The table lists volume per atom, formation energy and effective electron mass for 11 crystals of three elements, calculated with r2SCAN in VASP.

```
crystal	volume per atom (Å³)	formation energy (eV/atom)	electron mass (mₑ)
Al4GeO8 (C2/m)	9.9	-3.016	0.4
ZnPt3O6 (Cmmm)	11.3	-0.871	1.6
BaMg3O4 (Pm-3m)	13.5	-2.255	0.3
La3AlO6 (Cmc2_1)	15.5	-3.700	1.3
Sr2MnO3 (C2/c)	15.6	-2.625	0.4
VCdO3 (Cmcm)	16.3	-2.120	0.9
LaSeO (Cmce)	21.0	-2.884	0.5
Ag3BiS3 (R3c)	22.8	-0.225	0.4
Cd2Pb3Se5 (C2/m)	26.9	-0.649	0.3
Mg4As2Te (P-6m2)	29.6	-0.606	0.2
Al5In3Sb8 (P3m1)	31.6	-0.225	0.2
```

A larger volume per atom mostly goes with a higher formation energy. Compare LaSeO with ZnPt3O6: the volume per atom of LaSeO is larger at 21.0 Å³ (against 11.3 Å³), but its formation energy of -2.884 eV/atom is lower than the -0.871 eV/atom of ZnPt3O6.